**Crystals that contain oxygen: band gap on the k-point mesh and maximum atomic spin moment**

The following table holds calculated values. It gives the band gap on the k-point mesh and maximum atomic spin moment for 11 crystals that contain oxygen. The calculations used r2SCAN in VASP. The geometries come from an earlier relaxation with PBE+U, a separate method. Zero stands for any gap under 0.1 eV. Unlike the other columns, the mean atomic mass does not come from the calculations. It is read off the formula.

| crystal | mean atomic mass (u) | gap on the k-point mesh (eV) | max. spin moment of an atom (μB) |
|---|---|---|---|
| ScVO2F2 (C2/c) | 27.65 | 0.8 | 1.88 |
| CdCo5O8 (F-43m) | 38.22 | 1.2 | 2.59 |
| Cs6Ni2O5 (C2/m) | 76.53 | 1.3 | 1.41 |
| La4Cr2Os4O19 (I222) | 59.47 | 0.2 | 2.67 |
| Li2V4O11 (C2/m) | 23.16 | 1.4 | 0.00 |
| LiTaCoO4 (P4_322) | 44.40 | 2.0 | 2.65 |
| YCr4Bi3O14 (R-3m) | 52.17 | 0.0 | 2.42 |
| LiVPtO4 (Imma) | 45.28 | 0.4 | 1.82 |
| Mn2FeSO7 (Cm) | 28.16 | 0.0 | 4.27 |
| Ca3V2O8 (C2/m) | 26.93 | 3.5 | 0.00 |
| VMn3O6 (Cmmm) | 31.18 | 0.0 | 3.85 |

Consider the 5 crystals that contain vanadium. Their maximum atomic spin moment has a mean of 1.51 μB. The other crystals have a mean maximum atomic spin moment of 2.67 μB. As a rule, a larger band gap on the k-point mesh goes with a smaller maximum atomic spin moment in this table. Compare LiTaCoO4 with LiVPtO4. The band gap on the k-point mesh is larger for LiTaCoO4 (2.0 eV against 0.4 eV). The maximum atomic spin moment is larger for LiTaCoO4 (2.65 μB against 1.82 μB). This runs against the tendency.